### Crystals of space group P4/nmm compared by shear modulus and mean nearest-neighbour distance

The shear modulus and mean nearest-neighbour distance listed here for 14 crystals of space group P4/nmm are calculated values (PBEsol, the unnamed code).

```
crystal    shear modulus (GPa)  mean nearest-neighbour distance (Å)
TiCuMo                      86                                 2.61
WO3                         97                                 1.83
HfTaC2                     220                                 2.22
TaCrN                      187                                 2.07
LiMgAs                      39                                 2.61
YTiGa                       37                                 2.82
ZrTiGe                      41                                 2.62
ZrVN                       140                                 2.09
LiMgBi                      20                                 2.89
PaSb2                       45                                 3.08
TiRuGe                      49                                 2.58
BaZnPdSb2                   27                                 2.88
TiS                         52                                 2.44
LiMgSb                      26                                 2.81
```

A higher shear modulus generally goes with a smaller mean nearest-neighbour distance here, though not in every case. The tendency fails for PaSb2 compared with LiMgSb. Its shear modulus is higher (45 GPa against 26 GPa), but its mean nearest-neighbour distance is larger (3.08 Å against 2.81 Å). HfTaC2 is another exception: its shear modulus is higher than that of WO3 (220 GPa against 97 GPa), yet its mean nearest-neighbour distance, 2.22 Å, is larger than the 1.83 Å of WO3. The series LiMgAs 2.61 Å, LiMgSb 2.81 Å, LiMgBi 2.89 Å shows the mean nearest-neighbour distance increasing steadily as the changing element moves down its group. The mean nearest-neighbour distance ranges from 1.83 Å for WO3 to 3.08 Å for PaSb2.